The table below collects the calculated band gaps of 10 crystals of space group R3c, obtained with SCAN in GPAW 26.7.0. The crystal structures had been relaxed with PBEsol before these calculations. Mean atomic masses are taken from the formula rather than from the calculations.

```json
[
  {"crystal": "GaInS3", "band gap (eV)": 0.798, "mean atomic mass (u)": 56.14},
  {"crystal": "LiBiO3", "band gap (eV)": 1.070, "mean atomic mass (u)": 52.78},
  {"crystal": "SiPbS3", "band gap (eV)": 1.617, "mean atomic mass (u)": 66.29},
  {"crystal": "AlGaS3", "band gap (eV)": 2.036, "mean atomic mass (u)": 38.58},
  {"crystal": "GaInO3", "band gap (eV)": 2.277, "mean atomic mass (u)": 46.51},
  {"crystal": "NaTaO3", "band gap (eV)": 3.179, "mean atomic mass (u)": 50.39},
  {"crystal": "LiNbO3", "band gap (eV)": 4.015, "mean atomic mass (u)": 29.57},
  {"crystal": "LiTaO3", "band gap (eV)": 4.202, "mean atomic mass (u)": 47.18},
  {"crystal": "ScGaO3", "band gap (eV)": 4.513, "mean atomic mass (u)": 32.54},
  {"crystal": "AlGaO3", "band gap (eV)": 4.600, "mean atomic mass (u)": 28.94}
]
```

At the top of the range in band gap stands AlGaO3 with 4.600 eV, while GaInS3, with 0.798 eV, sits at the bottom. Crystals with a higher mean atomic mass mostly have a smaller band gap. For NaTaO3, the mean atomic mass of 50.39 u exceeds the 38.58 u of AlGaS3, yet its band gap is larger, 3.179 eV against 2.036 eV, contrary to the trend. On average, the band gap is 1.484 eV for the 3 crystals that contain sulfur, against 3.408 eV for the rest. For GaInO3 and LiTaO3, the mean atomic mass is close (46.51 u and 47.18 u), whereas the band gap is not (2.277 eV and 4.202 eV).